The values in this table are calculated minimum direct gaps for 12 crystals that contain aluminium, obtained with PBEsol+D3(BJ) as implemented in SIESTA. Geometries were taken from a prior relaxation with PBE. The column of mean atomic mass is derived from the formula alone and involves no calculation.

| crystal | structure | minimum direct gap (eV) | mean atomic mass (u) |
|---|---|---|---|
| AlInHgO4 | R3m | 0.194 | 58.1 |
| Al3GaInAs5 | R3m | 0.340 | 64.0 |
| AlInAs2 | R3m | 0.438 | 72.9 |
| AlGa2In3P6 | Cm | 0.830 | 58.1 |
| AlInCdO4 | R3m | 0.962 | 45.5 |
| Al3Ga3As2P4 | Pmm2 | 1.447 | 47.0 |
| AlGaIn2O6 | P-6m2 | 1.774 | 42.2 |
| AlAs | zinc blende | 1.821 | 51.0 |
| CsAlBrF2 | Imm2 | 2.917 | 55.6 |
| Al2O3 | Pna2_1 | 4.674 | 20.4 |
| Al2O3 | R-3 | 5.460 | 20.4 |
| LiAlO2 | R-3m | 6.140 | 16.5 |

- The minimum direct gap is largest for LiAlO2 (6.140 eV) and smallest for AlInHgO4 (0.194 eV).
- Where the minimum direct gap is larger, the mean atomic mass is mostly lower.
- The tendency does not hold for CsAlBrF2 and AlInCdO4. Although the minimum direct gap of CsAlBrF2, 2.917 eV, is larger than that of AlInCdO4, 0.962 eV, its mean atomic mass of 55.6 u is higher than the 45.5 u of AlInCdO4.
- AlInAs2 compared with AlInHgO4 gives a second exception. Its minimum direct gap is larger (0.438 eV against 0.194 eV), and its mean atomic mass is nevertheless higher (72.9 u against 58.1 u).